# Crystals with the spinel structure that contain oxygen: maximum atomic spin moments

Below are maximum atomic spin moments of 9 crystals with the spinel structure that contain oxygen. None of the values is measured. They were computed in SIESTA 5.4.2 with LDA. The structures were relaxed beforehand with r2SCAN. The mean atomic mass column needs no calculation. The formula alone fixes it.

```json
[
  {"crystal": "MnAl2O4", "max. spin moment of an atom (μB)": 4.4, "mean atomic mass (u)": 24.70},
  {"crystal": "MnRh2O4", "max. spin moment of an atom (μB)": 4.3, "mean atomic mass (u)": 46.39},
  {"crystal": "V2MnO4", "max. spin moment of an atom (μB)": 4.1, "mean atomic mass (u)": 31.55},
  {"crystal": "Ti2MnO4", "max. spin moment of an atom (μB)": 4.1, "mean atomic mass (u)": 30.67},
  {"crystal": "MnFe2O4", "max. spin moment of an atom (μB)": 3.7, "mean atomic mass (u)": 32.95},
  {"crystal": "LiMn2O4", "max. spin moment of an atom (μB)": 2.4, "mean atomic mass (u)": 25.83},
  {"crystal": "NiRh2O4", "max. spin moment of an atom (μB)": 1.2, "mean atomic mass (u)": 46.93},
  {"crystal": "Al2CuO4", "max. spin moment of an atom (μB)": 0.6, "mean atomic mass (u)": 25.93},
  {"crystal": "LiCo2O4", "max. spin moment of an atom (μB)": 0.0, "mean atomic mass (u)": 26.97}
]
```

The largest maximum atomic spin moment belongs to MnAl2O4, at 4.4 μB. The smallest belongs to LiCo2O4, at 0.0 μB. There is no clear pattern between the maximum atomic spin moment and the mean atomic mass in this data. Split the table by whether the crystals contain manganese. The 6 that do average 3.8 μB in maximum atomic spin moment. The rest average 0.6 μB.